Computed change in volume per atom and distance to the site's neighbours for a set of selenium-doped crystals

A table of 7 selenium-doped crystals is given below, with the change in volume per atom and distance to the site's neighbours of each. These quantities were computed with CHGNet 0.3.0, and the chgnet package was used for the calculations.

```
crystal   crystal structure                      defect  change in volume (%)  mean distance to neighbours (Å)
Ga2O3                  C2/m  Se-doped, cell of 40 atoms                  2.51                           2.1386
Na4AgCl5               Immm  Se-doped, cell of 30 atoms                  2.05                           2.8324
InSb            zinc blende  Se-doped, cell of 32 atoms                 −0.76                           2.8946
InN                wurtzite  Se-doped, cell of 36 atoms                  3.38                           2.6732
AlP             zinc blende  Se-doped, cell of 32 atoms                 −0.14                           2.5894
In3AsP2                P3m1  Se-doped, cell of 24 atoms                  1.75                           2.7865
AlCuO2             P6_3/mmc  Se-doped, cell of 32 atoms                  4.85                           2.0477
```

- When the crystals are compared in pairs, the one with the larger change in volume per atom usually has the smaller distance to the site's neighbours.
- The trend does not hold everywhere. Compared with Se-doped AlP, Se-doped Na4AgCl5 has a larger change in volume per atom (2.05 % against −0.14 %), but its distance to the site's neighbours is larger (2.8324 Å against 2.5894 Å).
- The largest distance to the site's neighbours in the table is found for Se-doped InSb (2.8946 Å), and the smallest distance to the site's neighbours for Se-doped AlCuO2 (2.0477 Å).